Calculations with WC, carried out in Elk, gave the band gaps of 8 crystals that contain arsenic shown in the table. Before the properties were calculated, each structure had been relaxed at the PBE level. The mean atomic mass column was determined from the composition alone and did not depend on the calculations.

```
crystal	mean atomic mass (u)	band gap (eV)
Al2AsP (P3m1)	39.96	1.621
K2Ca2AsP (P4mm)	44.04	1.415
Al2GaAs2P (P3m1)	50.75	1.143
Ga2AsP (P3m1)	61.34	0.599
In4Sb3As (P-43m)	112.44	0.000
Ga2In2SbAs2P (C2)	83.96	0.000
In2SbAs (P-4m2)	106.58	0.000
In2AsP (P3m1)	83.88	0.000
```

In most cases, a larger band gap was accompanied by a lower mean atomic mass. The series Al2AsP 1.621 eV, Ga2AsP 0.599 eV, In2AsP 0.000 eV differed only in one element, taken from successive rows of the same group, and the band gap declined monotonically.

Band gaps calculated with WC are usually smaller than measured ones. These calculations did not establish whether every crystal listed can be synthesised. Some are known only as hypothetical structures.